# Young's modulus, bulk modulus and volume per atom across crystals of four elements

Below are Young's modulus, bulk modulus and volume per atom of 7 crystals of four elements. All values come from MACE-MPA-0 calculations in MACE.

```
crystal    structure  Young's modulus (GPa)  bulk modulus (GPa)  volume per atom (Å³)
Bi4SbBrO4       C2/m                     73                67.2                20.510
NiCuSe2S2       P2/m                     70                74.1                17.591
ScAl2BiO6     P4/mmm                    265               194.2                10.368
SmTiSO2       P4/mmm                    139               147.7                14.842
AlIn4SbP4         Cm                     73                65.7                26.884
AlGaMo4C2      P-6m2                    229               182.0                13.257
RbLiTa2O6        R3m                     71               135.0                13.179
```

Of the crystals listed, AlIn4SbP4 has the largest volume per atom (26.884 Å³) and ScAl2BiO6 the smallest volume per atom (10.368 Å³). Where the bulk modulus is higher, the volume per atom is mostly smaller. One exception is SmTiSO2 compared with RbLiTa2O6: its bulk modulus is higher (147.7 GPa against 135.0 GPa), but its volume per atom is larger (14.842 Å³ against 13.179 Å³).